Calculated values (TM, VASP) of the minimum direct gaps for 6 crystals that contain tellurium follow. The crystal structures were relaxed beforehand with r2SCAN+rVV10. Mean atomic mass comes from the formula alone, not from the calculations.

| crystal | mean atomic mass (u) | minimum direct gap (eV) |
|---|---|---|
| Mo4Te5S3 (Cm) | 93.17 | 1.0 |
| Ge4Te3Se (Pmc2_1) | 94.04 | 0.5 |
| MoTe2 (P6_3/mmc) | 117.05 | 1.0 |
| SnSb2Te4 (R-3m) | 124.66 | 0.3 |
| Bi2Te2S (R-3m) | 141.04 | 0.4 |
| WTe2 (R3m) | 146.35 | 1.1 |

Minimum direct gap ranges from 0.3 eV for SnSb2Te4 to 1.1 eV for WTe2. No clear link between mean atomic mass and minimum direct gap appears here.